# Calculated basal-plane lattice thermal conductivity at 300 K and maximum zone-centre phonon frequency without LO shift of crystals of three elements

The table lists the basal-plane lattice thermal conductivity at 300 K and maximum zone-centre phonon frequency without LO shift of 11 crystals of three elements, as calculated with PET-OMat-S in UPET. Mean atomic masses are obtained from the formulas alone and were not calculated.

```
crystal            basal-plane lattice thermal conductivity at 300 K (W/(m K))  max. phonon at Γ, no LO shift (cm⁻¹)  mean atomic mass (u)
CaClF (P4/nmm)                                                               3                                327.66                  31.5
InCuTe2 (I-42d)                                                              6                                161.56                 108.4
ZnSnSb2 (P-4m2)                                                             11                                185.26                 106.9
MgAl2Se4 (I-42m)                                                            12                                403.92                  56.3
GaCuO2 (P6_3/mmc)                                                           15                                716.04                  41.3
Al2Ga3Sb5 (R3m)                                                             28                                317.34                  87.2
NaCoO2 (R-3m)                                                               34                                569.16                  28.5
Al6SbP5 (P3m1)                                                              36                                449.42                  36.5
AlCuO2 (P6_3/mmc)                                                           43                                817.34                  30.6
Sc2InN3 (I-4m2)                                                             52                                603.83                  41.1
ScAlN2 (R3m)                                                                83                                679.02                  25.0
```

The basal-plane lattice thermal conductivity at 300 K is mostly higher where the maximum zone-centre phonon frequency without LO shift is higher. An exception is formed by GaCuO2 and Al6SbP5: the maximum zone-centre phonon frequency without LO shift of GaCuO2 (716.04 cm⁻¹) is higher than that of Al6SbP5 (449.42 cm⁻¹), yet its basal-plane lattice thermal conductivity at 300 K (15 W/(m K)) is lower than that of Al6SbP5 (36 W/(m K)).

The tendency is likewise not followed by CaClF and ZnSnSb2. The higher maximum zone-centre phonon frequency without LO shift is found for CaClF (327.66 cm⁻¹, compared with 185.26 cm⁻¹ for ZnSnSb2), while the basal-plane lattice thermal conductivity at 300 K of CaClF, 3 W/(m K), is lower than that of ZnSnSb2, 11 W/(m K). The highest basal-plane lattice thermal conductivity at 300 K in the table is found for ScAlN2 (83 W/(m K)), the lowest for CaClF (3 W/(m K)).